Listed below are 7 crystals of space group Pmm2 that contain selenium with their lattice parameter a and shear modulus. These are calculated values, obtained with PBE in the unnamed code.

| crystal | a (Å) | shear modulus (GPa) |
|---|---|---|
| ZnCd3Se2S2 | 4.173 | 18.6 |
| Hf3TiSe8 | 3.727 | 8.5 |
| ZnCd3SeS3 | 4.153 | 19.5 |
| MgZn2Se3 | 4.111 | 22.3 |
| ZnCd3Se4 | 4.285 | 17.3 |
| Zn2Cd2TeSe3 | 4.268 | 19.1 |
| Mg2CdHgSe4 | 4.340 | 15.1 |

Across these crystals, the lattice parameter a and the shear modulus vary without any clear relation to each other. The lattice parameter a is largest for Mg2CdHgSe4 and smallest for Hf3TiSe8, at 4.340 Å and 3.727 Å.